Computed surface energy and work function for films with (11-20) faces

The entries in the table are the surface energy and work function of 12 films with (11-20) faces, computed with PBEsol in Quantum ESPRESSO.

| crystal | crystal structure | film | surface energy (J/m²) | work function (eV) |
|---|---|---|---|---|
| LaCuO3(11-20) | R-3c | 5.5 Å | 0.88 | 6.180 |
| YAl2Si2(11-20) | P-3m1 | 10.4 Å | 1.20 | 4.037 |
| ZrHf2CN(11-20) | R3m | 9.7 Å | 2.78 | 3.459 |
| CrAgS2(11-20) | R3m | 3.5 Å | 0.53 | 4.863 |
| CdAg(11-20) | WC type | 7.5 Å | 0.93 | 4.191 |
| LiNiSO(11-20) | R3m | 4.6 Å | 0.91 | 4.804 |
| CoNiCu(11-20) | P3m1 | 3.7 Å | 2.49 | 4.506 |
| GaInN2(11-20) | R-3m | 4.7 Å | 1.83 | 4.759 |
| HfMoN2(11-20) | P-6m2 | 7.4 Å | 1.76 | 3.983 |
| Si4GeC(11-20) | P3m1 | 7.2 Å | 0.88 | 4.771 |
| ZnSiN2(11-20) | R-3m | 4.2 Å | 2.62 | 4.512 |
| TiAs(11-20) | NiAs type | 9.0 Å | 1.62 | 4.260 |

Of the crystals listed, LaCuO3(11-20) has the largest work function, 6.180 eV, and ZrHf2CN(11-20) the smallest, 3.459 eV. On the whole, the work function is smaller where the surface energy is higher. An exception is found in GaInN2(11-20) and CdAg(11-20), where the crystal with the higher surface energy, GaInN2(11-20) (1.83 J/m² against 0.93 J/m²), has the larger work function, 4.759 eV against 4.191 eV. A further exception is found for ZnSiN2(11-20) and YAl2Si2(11-20). The surface energy of ZnSiN2(11-20) is higher (2.62 J/m² against 1.20 J/m²), yet its work function is larger (4.512 eV against 4.037 eV).